# Calculated formation energy, density and volume per atom for crystals of three elements

I calculated the formation energy, density and volume per atom of 9 crystals of three elements with PET-OMat-S, using UPET, and collected the results in the following table. The column with the mean atomic mass was added from the formulas and was not an output of the calculations.

```
crystal   structure  formation energy (eV/atom)  density (g/cm³)  mean atomic mass (u)  volume per atom (Å³)
TiVC2          R-3m                      -0.689              5.3                    31                  9.56
AlGa3Co4      Im-3m                      -0.354              8.3                    59                 11.87
YGa2N3       P2_1/m                      -0.614              5.6                    45                 13.38
GaIn2N3      Cmc2_1                      -0.117              6.5                    57                 14.53
CrNiAs2       P-3m1                      -0.205              7.2                    65                 15.05
Co2SbAs          Cm                      -0.187              8.5                    79                 15.36
Sc4AlRu3      Im-3m                      -0.525              6.2                    64                 17.13
Li5HfP3        C2/c                      -0.823              3.2                    34                 17.58
Cd2P3Cl        C2/c                      -0.408              4.2                    59                 23.32
```

I found that a higher density usually went together with a higher formation energy. AlGa3Co4 and GaIn2N3 went against this. With 8.3 g/cm³, AlGa3Co4 had a higher density than GaIn2N3, which had 6.5 g/cm³. Even so, the formation energy of AlGa3Co4, -0.354 eV/atom, was lower than that of GaIn2N3, -0.117 eV/atom. Another exception was YGa2N3 compared with Cd2P3Cl. With 5.6 g/cm³, YGa2N3 had the higher density (against 4.2 g/cm³ for Cd2P3Cl), yet we obtained a lower formation energy for YGa2N3, -0.614 eV/atom against -0.408 eV/atom. Co2SbAs came out with the highest density, 8.5 g/cm³, and Li5HfP3 with the lowest density, 3.2 g/cm³.